Computed surface energy and net spin moment per atom for films with (001) faces that contain oxygen

For 7 films with (001) faces that contain oxygen, the table gives the surface energy and net spin moment per atom. The calculations used PBEsol as implemented in SIESTA.

```
crystal	crystal structure	film	surface energy (J/m²)	net moment per atom (μB)
LiFeO2(001)	I4_1/amd	4.1 Å	0.8	1.0
CrO2(001)	P4_2/mnm	5.8 Å	1.6	0.7
VO2(001)	P4_2/mnm	5.6 Å	1.3	0.3
Sr2CrO4(001)	I4/mmm	12.7 Å	0.7	0.3
SrNiO2(001)	Cmcm	7.4 Å	1.1	0.2
MoO2(001)	P4_2/mnm	7.9 Å	1.4	0.0
Ti3O5(001)	Cmcm	14.9 Å	1.2	0.0
```

Across the table, the surface energy does not predict the net spin moment per atom in any clear way.